## Crystals that contain iodine, elastic constant C12, elastic constant C33, mean nearest-neighbour distance and elastic constant C13 from calculation

The table lists the calculated elastic constant C12, elastic constant C33, mean nearest-neighbour distance and elastic constant C13 of 11 crystals that contain iodine, obtained with PET-MAD-S 1.6 in UPET.

| crystal | structure | C12 (GPa) | C33 (GPa) | mean nearest-neighbour distance (Å) | C13 (GPa) |
|---|---|---|---|---|---|
| NaCuI2 | P4/mmm | 20.3 | 51.1 | 3.01 | 19 |
| CaIF | P4/nmm | 12.8 | 47.7 | 2.67 | 19 |
| Na3ICl2 | P-3m1 | 13.8 | 37.9 | 2.90 | 17 |
| Pb2SbI | P3m1 | 15.8 | 31.8 | 3.18 | 16 |
| CsGeI2Br | P4/mmm | 5.3 | 44.1 | 3.11 | 11 |
| Cd2PI | R3m | 30.8 | 34.7 | 2.61 | 10 |
| ZnCdAsI | R3m | 35.9 | 40.9 | 2.53 | 9 |
| Cs3IBr2 | P-6m2 | 8.3 | 21.8 | 3.71 | 8 |
| CsSnI2Br | P4/mmm | 4.0 | 41.8 | 3.26 | 7 |
| Na2IN | P-6m2 | 32.3 | 32.7 | 2.56 | 5 |
| NaSr2SiI | P4mm | 10.3 | 28.2 | 3.04 | 1 |

Among these crystals the mean nearest-neighbour distance is largest for Cs3IBr2 (3.71 Å) and smallest for ZnCdAsI (2.53 Å). A higher elastic constant C12 tends to go with a smaller mean nearest-neighbour distance. NaCuI2 departs from this: its elastic constant C12 is higher than that of CaIF (20.3 GPa against 12.8 GPa), yet its mean nearest-neighbour distance is larger (3.01 Å against 2.67 Å). Such calculations leave open whether every one of these crystals can be made, and some are known only on paper.